## Crystals of space group Cm: computed minimum direct gaps

Calculations with mBJ in VASP 6.6.1 were carried out for 13 crystals of space group Cm, and the resulting minimum direct gaps are collected in the table. Prior to these calculations, the geometries were relaxed using another method, PBEsol. The column with the mean atomic mass is derived from the formula, not from the calculated results.

| crystal | mean atomic mass (u) | minimum direct gap (eV) |
|---|---|---|
| La2SiGeO7 | 45 | 5.23 |
| Ga5InN6 | 46 | 2.44 |
| Zn2SeS | 60 | 3.17 |
| Hg2SeS | 128 | 0.34 |
| AlGaO3 | 29 | 5.43 |
| ScGa5N6 | 40 | 3.40 |
| Zn6Cd2SeS7 | 58 | 2.97 |
| Cd2SeS | 84 | 2.23 |
| MgCd3Se2S2 | 73 | 2.58 |
| Zn4TeSe3 | 78 | 2.30 |
| In6SbAsP4 | 84 | 0.93 |
| Al3In3Sb3As2P | 81 | 0.62 |
| ZrHf3O8 | 63 | 5.74 |

A larger minimum direct gap mostly goes together with a lower mean atomic mass in this table. Exceptions exist, such as ZrHf3O8 compared with Ga5InN6. The minimum direct gap of ZrHf3O8 (5.74 eV) is larger than that of Ga5InN6 (2.44 eV), but its mean atomic mass (63 u) is higher than 46 u.